A table of crystals of space group P4/mmm and their density and density of states near the Fermi level

We calculated the density and density of states near the Fermi level of 7 crystals of space group P4/mmm. The method was OFR2, and the program was VASP. The results fill the table below.

```
crystal   density (g/cm³)  DOS within 0.2 eV of the Fermi level (states/eV per atom)
CuPt                 16.1                                                       1.00
KSrHf2O6              6.9                                                       0.54
Zn3BN3                5.7                                                       0.06
KSrNb2O6              5.3                                                       0.18
KSrZr2O6              4.7                                                       0.56
KSrTi2O6              4.4                                                       0.45
TiAl5Cu               3.8                                                       0.58
```

At the top for density of states near the Fermi level stands CuPt, with 1.00 states/eV per atom. At the bottom stands Zn3BN3, with 0.06 states/eV per atom. Knowing the density of states near the Fermi level of a crystal in this table tells you little about its density. Going down a group gives no clear trend in the density of states near the Fermi level here: KSrTi2O6 0.45 states/eV per atom, KSrZr2O6 0.56 states/eV per atom, KSrHf2O6 0.54 states/eV per atom.